Listed here are 8 films with (001) faces with their band gap and mean nearest-neighbour distance, calculated with vdW-DF-cx in SIESTA 5.4.2.

```
crystal       crystal structure    film  band gap (eV)  mean nearest-neighbour distance (Å)
MgO(001)              rock salt   6.3 Å           3.69                                 2.12
Ba2SnO4(001)             I4/mmm  13.3 Å           2.41                                 2.27
ZnO(001)              rock salt  19.2 Å           1.00                                 2.13
LuBi(001)             rock salt  18.4 Å           0.00                                 3.05
Fe(001)                     fcc   3.4 Å           0.00                                 2.42
Al4Ni3(001)                C2/m  13.6 Å           0.00                                 2.40
AlAu2(001)               I4/mmm   8.8 Å           0.00                                 2.75
Pd(001)                     fcc  11.7 Å           0.00                                 2.74
```

In general, a larger mean nearest-neighbour distance goes with a smaller band gap, with some exceptions. Ba2SnO4(001) and ZnO(001) go against this tendency. The mean nearest-neighbour distance of Ba2SnO4(001) is larger (2.27 Å against 2.13 Å), yet its band gap is larger (2.41 eV against 1.00 eV). The mean nearest-neighbour distance ranges from 2.12 Å for MgO(001) to 3.05 Å for LuBi(001). MgO(001) and ZnO(001) have nearly the same mean nearest-neighbour distance, 2.12 Å and 2.13 Å. Their band gaps differ clearly, 3.69 eV against 1.00 eV.